# Formation energy and net spin moment per atom for crystals of four elements

The following table gives formation energy and net spin moment per atom for 9 crystals of four elements. These are calculated values, obtained with GPAW 26.7.0 at the r2SCAN level. The mean atomic mass column comes from the formula alone and involves no calculation.

```
crystal     structure  mean atomic mass (u)  formation energy (eV/atom)  net moment per atom (μB)
SrTi2B2O7         R32                 26.41                      -2.831                     0.167
Nb2VCN2          I4mm                 46.13                      -0.998                     0.306
K3NaCrCl6        R-3m                 36.82                      -1.928                     0.364
YSc2TiO6          R32                 32.27                      -3.460                     0.100
KMnAgCl6         P312                 46.07                      -1.279                     0.333
KNaNiF4          I4mm                 28.11                      -2.661                     0.000
Ti2NbMoO8        C222                 34.38                      -2.828                     0.248
Hf2TiMoO8        Pmm2                 52.40                      -3.111                     0.167
InNi3Pd3Sn       Pmm2                 91.11                       0.116                     0.268
```

- K3NaCrCl6 shows the largest net spin moment per atom in the table, at 0.364 μB, whilst KNaNiF4 shows the smallest, at 0.000 μB.
- A higher formation energy tends to go with a larger net spin moment per atom, although not in every case.
- InNi3Pd3Sn and K3NaCrCl6 are an exception: the formation energy of InNi3Pd3Sn is higher (0.116 eV/atom against -1.928 eV/atom), but its net spin moment per atom of 0.268 μB is smaller than that of K3NaCrCl6 (0.364 μB).